### Results for crystals that contain copper: volume per atom, Poisson's ratio and transverse speed of sound

This table collects the volume per atom, Poisson's ratio and transverse speed of sound of 6 crystals that contain copper. Each value was calculated in VASP 6.6.1 with PBE.

\begin{tabular}{lrrr}
\hline
crystal & volume per atom (Å³) & Poisson's ratio & transverse speed of sound (km/s) \\
\hline
AlNiCu (Imm2) & 12.19 & 0.36 & 2.60 \\
Al2NiCu (P4/mmm) & 12.68 & 0.30 & 3.28 \\
NiCu2Pt (C2/m) & 12.70 & 0.33 & 2.34 \\
Al2CuRh (P4/mmm) & 13.47 & 0.31 & 3.10 \\
Cu3AgSO (R3m) & 17.22 & 0.42 & 1.21 \\
BaCu2Se2 (I4/mmm) & 21.88 & 0.34 & 1.76 \\
\hline
\end{tabular}

- With 21.88 Å³, the volume per atom of BaCu2Se2 is the largest in the table. That of AlNiCu, 12.19 Å³, is the smallest.
- The table shows a tendency for the transverse speed of sound to be lower in crystals whose volume per atom is larger.
- Al2NiCu and AlNiCu run against this tendency. Al2NiCu has the larger volume per atom of the two (12.68 Å³ and 12.19 Å³), while its transverse speed of sound is higher (3.28 km/s and 2.60 km/s).
- Of the crystals in the table, 3 contain nickel. Their mean volume per atom is 12.52 Å³, against 17.52 Å³ for the others.

Volumes from PBE usually exceed measured ones slightly, which makes the densities slightly too low.